**Mean nearest-neighbour distance, lattice parameter c, formation energy and density of crystals of space group I4_1md**

I ran rev-vdW-DF2 calculations in CP2K for 7 crystals of space group I4_1md. The table gives their mean nearest-neighbour distance, lattice parameter c, formation energy and density.

| crystal | mean nearest-neighbour distance (Å) | c (Å) | formation energy (eV/atom) | density (g/cm³) |
|---|---|---|---|---|
| WAs | 2.5716 | 11.57 | 0.250 | 13.00 |
| MoAs | 2.5729 | 11.66 | -0.092 | 8.54 |
| TaAs | 2.6209 | 11.73 | -0.504 | 12.09 |
| NbAs | 2.6397 | 11.77 | -0.639 | 7.79 |
| LaAlSi | 2.7210 | 14.69 | -0.703 | 4.69 |
| LaAlGe | 2.7558 | 14.87 | -0.731 | 5.55 |
| LaAlPb | 2.9528 | 16.24 | -0.368 | 7.25 |

Crystals with a larger mean nearest-neighbour distance mostly have a lower density. It is a tendency, not a strict rule. Against this, LaAlPb has a larger mean nearest-neighbour distance than LaAlSi (2.9528 Å against 2.7210 Å). Its density, 7.25 g/cm³, is higher than that of LaAlSi, 4.69 g/cm³.